Films with (110) faces: ionisation energy, electron affinity and minimum direct gap

Calculated with PW91 in PySCF 2.15.1, the ionisation energy, electron affinity and minimum direct gap of 6 films with (110) faces are collected in the table below. Before these calculations, all structures were relaxed with PBE.

```
crystal	crystal structure	film	ionisation energy (eV)	electron affinity (eV)	minimum direct gap (eV)
SnPbTe2(110)	P4/mmm	9.7 Å	4.31	3.9	0.38
SnSe2(110)	I-42d	22.3 Å	6.16	5.1	1.07
AlSb(110)	zinc blende	11.0 Å	4.84	4.3	1.22
InCuSe2(110)	I-42d	4.2 Å	5.32	4.1	1.25
CdTe(110)	zinc blende	9.3 Å	5.33	3.8	1.48
Rb2BrCl(110)	P4/mmm	8.7 Å	5.40	1.7	3.72
```

In general, a larger electron affinity goes with a smaller minimum direct gap in this table. An exception is AlSb(110) against SnPbTe2(110): AlSb(110) has the larger electron affinity of the two (4.3 eV against 3.9 eV), yet its minimum direct gap of 1.22 eV is larger than that of SnPbTe2(110) (0.38 eV). The minimum direct gap ranges from 0.38 eV for SnPbTe2(110) to 3.72 eV for Rb2BrCl(110).